Below are work function and mean nearest-neighbour distance for 10 films with (0001) faces. Every value comes from PBEsol calculations done in VASP.

| crystal | crystal structure | film | work function (eV) | mean nearest-neighbour distance (Å) |
|---|---|---|---|---|
| NiPtIr(0001) | – | 13 Å, Ir at the surface | 5.66 | 2.54 |
| Fe3Mo(0001) | P6_3/mmc | 4.0 Å | 4.99 | 2.36 |
| GaCo3(0001) | P6_3/mmc | 6.1 Å | 4.93 | 2.45 |
| FeIrRu(0001) | – | 13 Å, Fe at the surface | 4.67 | 2.60 |
| Ag(0001) | hcp | 4.7 Å | 4.66 | 2.86 |
| Zn(0001) | hcp | 16.8 Å | 4.34 | 2.61 |
| Al(0001) | P6_3/mmc | 4.7 Å | 4.20 | 2.83 |
| LaAu3(0001) | P6_3/mmc | 9.4 Å | 3.97 | 2.94 |
| Mg3Ag(0001) | – | 12 Å, Ag at the surface | 3.95 | 2.94 |
| Zr(0001) | P6/mmm | 14.5 Å | 3.50 | 2.95 |

- The largest mean nearest-neighbour distance in the table belongs to Zr(0001) (2.95 Å), the smallest mean nearest-neighbour distance to Fe3Mo(0001) (2.36 Å).
- There is a general tendency for a larger mean nearest-neighbour distance to come with a smaller work function.
- Compared with Fe3Mo(0001), NiPtIr(0001) has a larger mean nearest-neighbour distance, 2.54 Å against 2.36 Å, and nevertheless a larger work function, 5.66 eV against 4.99 eV.